**Calculated c-axis product of resistivity and mean free path and mean nearest-neighbour distance for crystals that contain rhodium**

This table covers 11 crystals that contain rhodium. Its columns give the c-axis product of resistivity and mean free path and mean nearest-neighbour distance. The numbers come from r2SCAN calculations run in the unnamed plane-wave code.

```
crystal   structure  c-axis product of resistivity and mean free path (×10⁻¹⁶ Ω m²)  mean nearest-neighbour distance (Å)
Al3Rh2Ru     P4/mmm                                                           19.29                               2.5606
AlRhRuMo       P4mm                                                            9.55                               2.5915
In2Rh        P4/mmm                                                           20.67                               2.7435
TaAl2Rh      P4/mmm                                                           14.93                               2.7594
RhRu           P3m1                                                            7.57                               2.6411
TaRhRu2      P4/mmm                                                            6.09                               2.7254
Al2RhIr        P3m1                                                           24.06                               2.4895
Al3NiRh2      P-3m1                                                            9.53                               2.5300
LaRh2Ge2     I4/mmm                                                           10.62                               2.6221
CuRh          P-3m1                                                            8.00                               2.5791
PtRh       I4_1/amd                                                            4.69                               2.7356
```

The mean nearest-neighbour distance is largest for TaAl2Rh. Its value is 2.7594 Å. The mean nearest-neighbour distance is smallest for Al2RhIr. Its value is 2.4895 Å. The c-axis product of resistivity and mean free path and the mean nearest-neighbour distance do not follow each other in any clear way. Knowing one does not tell you the other in this table.